### Calculated band gap and electron affinity of films with (110) faces

For 10 films with (110) faces, I calculated the band gap and electron affinity with MS2, using GPAW 26.7.0. The values are collected below. Before these calculations, the structures were relaxed with a different method, PBEsol.

| crystal | crystal structure | film | band gap (eV) | electron affinity (eV) |
|---|---|---|---|---|
| GeSn(110) | zinc blende | 10.8 Å, H-capped | 0.761 | 3.85 |
| InAs(110) | – | 9 Å, As at the surface | 1.065 | 3.99 |
| GaAs(110) | – | 8 Å, As at the surface | 1.159 | 4.03 |
| LiAgCl2(110) | P4/mmm | 10.7 Å | 1.777 | 3.32 |
| GaN(110) | zinc blende | 9.5 Å | 1.785 | 4.13 |
| ZnSe(110) | zinc blende | 17.9 Å | 1.986 | 3.83 |
| GaCuSe2(110) | I-42d | 4.0 Å | 2.075 | 3.55 |
| GaP(110) | zinc blende | 3.8 Å | 2.093 | 3.73 |
| CsCl(110) | rock salt | 9.7 Å | 4.871 | 0.84 |
| CsLi2Cl3(110) | Cmcm | 14.6 Å | 6.098 | 1.09 |

Crystals with a larger band gap tend to have a smaller electron affinity, although the trend is not strict. Compare GaN(110) with GeSn(110). The band gap is 1.785 eV for GaN(110) and 0.761 eV for GeSn(110), so it is larger for GaN(110), yet the electron affinity of GaN(110), 4.13 eV, is larger than the 3.85 eV of GeSn(110). For the 3 crystals that contain chlorine, the electron affinity averages 1.75 eV. The remaining crystals average 3.87 eV.